This table holds calculated mean nearest-neighbour distance and density of 11 crystals of two elements. Method: PET-OMAD-S, program: UPET 0.3.1. The atomic mass column is taken from the chemical formula alone.

| crystal | mean nearest-neighbour distance (Å) | density (g/cm³) | mean atomic mass (u) |
|---|---|---|---|
| TiO2 (C222_1) | 1.80 | 1.8 | 27 |
| LiBr (zinc blende) | 2.51 | 2.9 | 43 |
| AlP (NiAs type) | 2.51 | 3.0 | 29 |
| Li3Ag (P6_3/mmc) | 2.78 | 3.2 | 32 |
| Sr3Ag (Cu3Au type) | 3.78 | 4.0 | 93 |
| Ga4Br7 (R-3m) | 2.55 | 4.2 | 76 |
| Y5Sb3 (P6_3/mcm) | 3.05 | 6.3 | 101 |
| Ti2Pd (I4/mmm) | 2.71 | 7.2 | 67 |
| SrAg3 (Cu3Au type) | 3.16 | 7.7 | 103 |
| NbCu (NiAs type) | 2.48 | 8.1 | 78 |
| CdAg3 (Cu3Au type) | 2.90 | 10.5 | 109 |

The highest density belongs to CdAg3 (10.5 g/cm³), the lowest to TiO2 (1.8 g/cm³). A higher mean atomic mass is mostly found in crystals whose density is higher. Compare Ti2Pd and Sr3Ag: the density is higher for Ti2Pd (7.2 g/cm³, against 4.0 g/cm³), but the mean atomic mass is lower (67 u, against 93 u). The less dense crystal is Sr3Ag, despite its heavier atoms. Its volume per atom of 38.060 Å³, against 15.534 Å³ for Ti2Pd, outweighs the extra mass.